Films that contain selenium compared by ionisation energy and mean nearest-neighbour distance

Calculations with r2SCAN in VASP 6.6.1 give the ionisation energy and mean nearest-neighbour distance of the 7 films that contain selenium collected in the table.

```
crystal          crystal structure    film  ionisation energy (eV)  mean nearest-neighbour distance (Å)
KSeCN(010)                    Pbcm   6.7 Å                   5.968                                 1.73
MgZn2Se3(010)                 Imm2   6.1 Å                   6.391                                 2.42
Cd3SeS2(010)                  Imm2   6.3 Å                   5.885                                 2.51
ZnCd2Te2Se(010)               Imm2   8.8 Å                   5.479                                 2.63
SnPb2Se3(100)               I4/mmm   4.3 Å                   4.922                                 2.82
Pb2TeSe(110)                  P4mm  12.7 Å                   4.694                                 2.92
CaSe(001)                rock salt   8.8 Å                   4.979                                 2.93
```

Of all the crystals listed, MgZn2Se3(010) has the highest ionisation energy (6.391 eV) and Pb2TeSe(110) the lowest (4.694 eV). Crystals with a larger mean nearest-neighbour distance mostly have a lower ionisation energy. Compare MgZn2Se3(010) with KSeCN(010). The mean nearest-neighbour distance of MgZn2Se3(010) is 2.42 Å, that of KSeCN(010) 1.73 Å, and yet the ionisation energy of MgZn2Se3(010) (6.391 eV) is higher than that of KSeCN(010) (5.968 eV).